**Computed surface energy, density of states near the Fermi level, net spin moment per atom and work function of selected films with (010) faces that contain manganese**

Below are the surface energy, density of states near the Fermi level, net spin moment per atom and work function of 10 films with (010) faces that contain manganese. None of these values is measured: each was calculated with PBE, using VASP 6.6.1.

| crystal | crystal structure | film | surface energy (J/m²) | DOS within 0.2 eV of the Fermi level (states/eV per atom) | net moment per atom (μB) | work function (eV) |
|---|---|---|---|---|---|---|
| MnRuP2(010) | Pmc2_1 | 6.1 Å | 2.277 | 0.8 | 0.31 | 4.236 |
| NbMn(010) | Cmmm | 9.0 Å | 1.903 | 1.1 | 0.44 | 4.302 |
| NbMnP(010) | Pnma | 3.6 Å | 2.361 | 0.8 | 0.55 | 4.269 |
| ScMnAu4(010) | C2/m | 3.6 Å | 1.175 | 0.5 | 0.75 | 4.341 |
| MnZnPd4(010) | P2_1/m | 4.1 Å | 1.376 | 0.4 | 0.81 | 4.694 |
| MnCoP(010) | Pnma | 5.2 Å | 2.099 | 0.7 | 1.02 | 4.544 |
| MnCuAs(010) | Pnma | 5.5 Å | 0.832 | 0.7 | 1.13 | 4.442 |
| MnIrSi(010) | Pnma | 7.7 Å | 2.147 | 0.6 | 1.23 | 4.744 |
| MnFe2(010) | Cmmm | 8.0 Å | 2.537 | 1.2 | 2.02 | 4.761 |
| MnFe2Co(010) | Imm2 | 6.0 Å | 2.392 | 1.3 | 2.49 | 4.700 |

At the top of the range for net spin moment per atom is MnFe2Co(010), with 2.49 μB. At the bottom is MnRuP2(010), with 0.31 μB. Crystals with a larger work function tend to have a larger net spin moment per atom as well, although the trend is not perfect. The trend does not hold everywhere. Compare MnZnPd4(010) and MnCuAs(010), with a work function of 4.694 eV and 4.442 eV respectively. Although MnZnPd4(010) has the larger work function, its net spin moment per atom of 0.81 μB is smaller than the 1.13 μB found for MnCuAs(010). Of the crystals in the table, 3 contain phosphorus. Their mean net spin moment per atom is 0.63 μB, whereas that of the rest is 1.27 μB. A similar work function does not imply a similar net spin moment per atom. For MnZnPd4(010) and MnFe2Co(010) the work functions are 4.694 eV and 4.700 eV, whereas the net spin moments per atom are 0.81 μB and 2.49 μB.